The following table reports calculated band gaps for 15 crystals that contain oxygen, obtained with r2SCAN+rVV10 in VASP 6.6.1. All calculations were performed on structures that had previously been relaxed with PBEsol. The mean atomic mass listed in the table is not a calculated quantity but follows directly from the chemical formula.

| crystal | structure | band gap (eV) | mean atomic mass (u) |
|---|---|---|---|
| PbSO3 | P2_1/m | 3.81 | 57.45 |
| ZrHfO4 | P4/mmm | 3.90 | 55.62 |
| TiAlBi2O6 | Amm2 | 0.00 | 58.88 |
| La2SO6 | C2/c | 5.34 | 45.10 |
| Sr2TiRuO6 | P4/mmm | 0.00 | 42.02 |
| ScTiBi2O6 | Amm2 | 0.00 | 60.68 |
| SrTi2SnO6 | P4/mmm | 1.77 | 39.81 |
| MnCuO2 | P-1 | 0.89 | 37.62 |
| Ba2MnFeO6 | P4/mmm | 0.00 | 48.14 |
| FeWO4 | P2/c | 0.00 | 50.61 |
| Si3GeO8 | P-4 | 5.79 | 23.74 |
| La2SO2 | P-3m1 | 3.38 | 68.38 |
| La4InCuO8 | C2/m | 0.41 | 61.57 |
| TaSbO5 | Cmcm | 1.77 | 54.67 |
| Ba2TaAlO6 | P4/mmm | 1.21 | 57.86 |

The 3 crystals that contain sulfur have a mean band gap of 4.18 eV, compared with 1.31 eV for the remaining crystals. Within this set, the band gap and the mean atomic mass show no clear relation to each other.